Crystals that contain tantalum: band gaps

The band gaps given here for 8 crystals that contain tantalum are computed values. They come from HSE06 calculations carried out with Quantum ESPRESSO 7.5. The crystal structures were relaxed beforehand with r2SCAN. The column for mean atomic mass needs no calculation. The formula of each crystal determines it.

```
crystal           structure  mean atomic mass (u)  band gap (eV)
TaVO5                Pmc2_1                 44.56            3.0
Sc2TaNbO8                P2                 40.98            5.3
Ca2LaTaO6              C2/m                 49.60            4.7
Sr2TaAlO6             Fm-3m                 47.92            5.2
TaCuS3                 Pnma                 68.14            1.1
TaAgO3                 R-3c                 67.36            2.9
KTaO3      cubic perovskite                 53.61            3.1
LaTaO4                 Cmmm                 63.98            3.5
```

- The band gap of Sc2TaNbO8 is the largest in this set, at 5.3 eV. At the other end, TaCuS3 has a band gap of 1.1 eV.
- Mean atomic mass and band gap tend to move in opposite directions. Where the mean atomic mass is higher, the band gap is usually smaller.
- Compare Ca2LaTaO6 with TaVO5. The mean atomic mass is 49.60 u for Ca2LaTaO6 and 44.56 u for TaVO5. The band gap, however, is 4.7 eV for Ca2LaTaO6 and 3.0 eV for TaVO5, so that of Ca2LaTaO6 is larger.
- TaCuS3 and TaAgO3 are almost equal in mean atomic mass. They are far apart in band gap: 1.1 eV against 2.9 eV. Their values of mean atomic mass are 68.14 u and 67.36 u.